For 9 crystals that contain indium, band gap and effective electron mass were calculated with r2SCAN in GPAW 26.7.0 and are tabulated below. Prior to these runs, each structure was relaxed with PBE.

\begin{tabular}{lrr}
\hline
crystal & band gap (eV) & electron mass (mₑ) \\
\hline
Al5InN6 (R3) & 3.4 & 0.282 \\
AlInO3 (R32) & 3.0 & 0.278 \\
CsInI2 (P-3m1) & 2.7 & 0.421 \\
MgIn2O4 (spinel) & 2.4 & 0.270 \\
ScInN2 (R-3m) & 2.3 & 0.735 \\
Ga5InP6 (Cm) & 1.5 & 0.168 \\
AlIn2N3 (P-3m1) & 1.4 & 0.143 \\
ScInN2 (P4/mmm) & 0.8 & 0.123 \\
InAu7O4 (C2/m) & 0.7 & 0.739 \\
\hline
\end{tabular}

Across these crystals, the effective electron mass says little about the band gap. Crystals that contain aluminium (3 in all) average 2.6 eV in band gap, against 1.7 eV for the remaining ones. With almost equal effective electron masses of 0.735 mₑ and 0.739 mₑ, ScInN2 (R-3m) and InAu7O4 still differ clearly in band gap: 2.3 eV against 0.7 eV.